Results for crystals that contain cadmium: minimum direct gaps

Calculations with B3LYP, carried out in VASP, provided the minimum direct gaps of the 15 crystals that contain cadmium given in the table. All calculations were performed on structures previously relaxed with PBE. Mean atomic masses were obtained from the chemical formulas rather than from the calculations.

```
crystal    structure  minimum direct gap (eV)  mean atomic mass (u)
MgCdS2          P3m1                      3.3                    50
Cd2GeSnO6         R3                      2.6                    51
ZnCdO2        Pmc2_1                      1.9                    52
ZnCdO2           R3m                      1.7                    52
CdZnS2          P3m1                      2.7                    60
ZnCd3S4        P-43m                      2.5                    66
CdS        rock salt                      3.0                    72
CdSiAs2        I-42d                      1.4                    73
ZnCd3Se4       P-43m                      1.8                    90
CdHgS2          P3m1                      1.4                    94
CdPbS2          P3m1                      3.0                    96
Cd3TeSeS        P3m1                      1.1                    96
ZnCdTeSe        Pmm2                      1.6                    96
Cd2TeSe          R3m                      1.2                   108
HgCdTe2        P-4m2                      0.8                   142
```

Where the minimum direct gap is larger, the mean atomic mass is mostly lower. An exception to this trend is CdPbS2: its minimum direct gap is larger than that of ZnCdO2 (R3m) (3.0 eV vs 1.7 eV), yet its mean atomic mass is higher (96 u vs 52 u).